Results: Poisson's ratio and maximum zone-centre phonon frequency without LO shift of crystals that contain molybdenum

For 18 crystals that contain molybdenum, the Poisson's ratio and maximum zone-centre phonon frequency without LO shift were computed with PET-OMat-S using UPET, and the results are collected in the following table. The mean atomic mass in the table is not a calculated result but follows from the chemical formula.

| crystal | Poisson's ratio | max. phonon at Γ, no LO shift (cm⁻¹) | mean atomic mass (u) |
|---|---|---|---|
| Li2ZrMoO6 (R3) | 0.253 | 819 | 29.70 |
| Ti2NbAl12Mo (P4/mmm) | 0.207 | 360 | 38.02 |
| TiCrMoN3 (P3m1) | 0.341 | 563 | 39.64 |
| TiMoC (I4_1md) | 0.377 | 671 | 51.94 |
| ZrMo3N4 (C2/m) | 0.342 | 612 | 54.39 |
| Ag6MoSiO8 (R3) | 0.384 | 831 | 56.20 |
| Zr2TiMoN2 (Amm2) | 0.293 | 589 | 59.05 |
| TiCo4Mo (F-43m) | 0.269 | 377 | 63.26 |
| NbMoN (P3m1) | 0.341 | 487 | 67.62 |
| TaNbCo12Mo2 (P-6m2) | 0.284 | 290 | 73.31 |
| VMoAs2 (P3m1) | 0.242 | 304 | 74.18 |
| CoMoGe (P-62m) | 0.313 | 297 | 75.84 |
| WMoSi2Ge2 (C2/m) | 0.198 | 372 | 80.20 |
| TiNbMo2 (C2/m) | 0.395 | 246 | 83.17 |
| Co4WMo (F-43m) | 0.258 | 394 | 85.92 |
| NbMo (Cmm2) | 0.375 | 235 | 94.43 |
| Co4Ir2WMo (Amm2) | 0.276 | 259 | 112.50 |
| WMoGe (R3m) | 0.326 | 250 | 117.47 |

The lowest maximum zone-centre phonon frequency without LO shift was calculated for NbMo, 235 cm⁻¹, whereas Ag6MoSiO8 reaches the highest maximum zone-centre phonon frequency without LO shift in the set, 831 cm⁻¹. An inverse relation between maximum zone-centre phonon frequency without LO shift and mean atomic mass is observed: a higher maximum zone-centre phonon frequency without LO shift mostly goes with a lower mean atomic mass. A counterexample is Zr2TiMoN2, whose maximum zone-centre phonon frequency without LO shift (589 cm⁻¹) is higher than that of Ti2NbAl12Mo (360 cm⁻¹) but whose mean atomic mass (59.05 u) is higher than the value for Ti2NbAl12Mo (38.02 u). For Co4WMo and TaNbCo12Mo2, the tendency is not followed either. Co4WMo is found to have the higher maximum zone-centre phonon frequency without LO shift of the two (394 cm⁻¹ and 290 cm⁻¹, respectively), whereas the mean atomic mass calculated for Co4WMo (85.92 u) is higher than that calculated for TaNbCo12Mo2 (73.31 u). Averaged over the 3 crystals that contain zirconium, the maximum zone-centre phonon frequency without LO shift is 673 cm⁻¹. For the remaining crystals the mean is 396 cm⁻¹.